Density of states near the Fermi level and mean nearest-neighbour distance of crystals that contain indium

For 18 crystals that contain indium I have put together the density of states near the Fermi level and mean nearest-neighbour distance below. None of these numbers are measured. They come from PBEsol calculations run in GPAW 26.7.0.

```json
[
  {"crystal": "InPbTe2 (P4/mmm)", "DOS within 0.2 eV of the Fermi level (states/eV per atom)": 0.409, "mean nearest-neighbour distance (Å)": 3.15},
  {"crystal": "Al2InAgTe4 (I-4)", "DOS within 0.2 eV of the Fermi level (states/eV per atom)": 0.087, "mean nearest-neighbour distance (Å)": 2.72},
  {"crystal": "LaIn5Ir (P4/mmm)", "DOS within 0.2 eV of the Fermi level (states/eV per atom)": 0.326, "mean nearest-neighbour distance (Å)": 2.90},
  {"crystal": "InAgAu2 (P3m1)", "DOS within 0.2 eV of the Fermi level (states/eV per atom)": 0.241, "mean nearest-neighbour distance (Å)": 2.88},
  {"crystal": "InSi (wurtzite)", "DOS within 0.2 eV of the Fermi level (states/eV per atom)": 0.444, "mean nearest-neighbour distance (Å)": 2.55},
  {"crystal": "ZrTiInC (P-6m2)", "DOS within 0.2 eV of the Fermi level (states/eV per atom)": 0.293, "mean nearest-neighbour distance (Å)": 2.40},
  {"crystal": "InSe (Pnma)", "DOS within 0.2 eV of the Fermi level (states/eV per atom)": 0.259, "mean nearest-neighbour distance (Å)": 2.70},
  {"crystal": "In2Ni3PBr (R3m)", "DOS within 0.2 eV of the Fermi level (states/eV per atom)": 0.469, "mean nearest-neighbour distance (Å)": 2.33},
  {"crystal": "InAgAu4 (R3)", "DOS within 0.2 eV of the Fermi level (states/eV per atom)": 0.303, "mean nearest-neighbour distance (Å)": 2.90},
  {"crystal": "Ti2InS4I (P4/mmm)", "DOS within 0.2 eV of the Fermi level (states/eV per atom)": 0.758, "mean nearest-neighbour distance (Å)": 2.46},
  {"crystal": "InCu5 (P-6m2)", "DOS within 0.2 eV of the Fermi level (states/eV per atom)": 0.273, "mean nearest-neighbour distance (Å)": 2.54},
  {"crystal": "InHg (R-3m)", "DOS within 0.2 eV of the Fermi level (states/eV per atom)": 0.396, "mean nearest-neighbour distance (Å)": 3.02},
  {"crystal": "InPdSn2 (P-3m1)", "DOS within 0.2 eV of the Fermi level (states/eV per atom)": 0.407, "mean nearest-neighbour distance (Å)": 2.75},
  {"crystal": "InCu2 (P6/mmm)", "DOS within 0.2 eV of the Fermi level (states/eV per atom)": 0.219, "mean nearest-neighbour distance (Å)": 2.57},
  {"crystal": "In2CoNi2 (P3m1)", "DOS within 0.2 eV of the Fermi level (states/eV per atom)": 1.167, "mean nearest-neighbour distance (Å)": 2.46},
  {"crystal": "In3Au (P6_3/mmc)", "DOS within 0.2 eV of the Fermi level (states/eV per atom)": 0.386, "mean nearest-neighbour distance (Å)": 2.92},
  {"crystal": "LiIn2Ir (Heusler)", "DOS within 0.2 eV of the Fermi level (states/eV per atom)": 0.361, "mean nearest-neighbour distance (Å)": 2.79},
  {"crystal": "InTlAs2 (P4/mmm)", "DOS within 0.2 eV of the Fermi level (states/eV per atom)": 0.399, "mean nearest-neighbour distance (Å)": 2.86}
]
```

I could not find any clear connection between the density of states near the Fermi level and the mean nearest-neighbour distance in these crystals. If you separate out the 3 crystals that contain silver, their mean density of states near the Fermi level is 0.210 states/eV per atom, compared with 0.438 states/eV per atom for the rest. The density of states near the Fermi level ranges from 0.087 states/eV per atom for Al2InAgTe4 up to 1.167 states/eV per atom for In2CoNi2.